# Computed Grüneisen parameter and Young's modulus for crystals that contain selenium

For 8 crystals that contain selenium, the table gives the Grüneisen parameter and Young's modulus as calculated with r2SCAN in VASP.

```json
[
  {"crystal": "Mg5Se4S (Immm)", "Grüneisen parameter at 300 K": 1.8, "Young's modulus (GPa)": 118.5},
  {"crystal": "IrSbSe (P2_13)", "Grüneisen parameter at 300 K": 1.5, "Young's modulus (GPa)": 224.1},
  {"crystal": "GaInCu2Se4 (I-4)", "Grüneisen parameter at 300 K": 1.0, "Young's modulus (GPa)": 71.1},
  {"crystal": "InCuSe2 (I-42d)", "Grüneisen parameter at 300 K": 0.9, "Young's modulus (GPa)": 61.7},
  {"crystal": "HgSe (P3_221)", "Grüneisen parameter at 300 K": 0.8, "Young's modulus (GPa)": 26.3},
  {"crystal": "Mg2TeSe (P-4m2)", "Grüneisen parameter at 300 K": 0.6, "Young's modulus (GPa)": 41.9},
  {"crystal": "Cd2TeSe (I-42d)", "Grüneisen parameter at 300 K": 0.5, "Young's modulus (GPa)": 40.0},
  {"crystal": "InSe (Pnnm)", "Grüneisen parameter at 300 K": 0.2, "Young's modulus (GPa)": 43.2}
]
```

Among these crystals, IrSbSe has the highest Young's modulus, at 224.1 GPa, and HgSe the lowest Young's modulus, at 26.3 GPa. Crystals with a higher Young's modulus tend to have a larger Grüneisen parameter. InSe runs against this tendency: its Young's modulus is higher than that of HgSe (43.2 GPa vs. 26.3 GPa), but its Grüneisen parameter is smaller (0.2 vs. 0.8).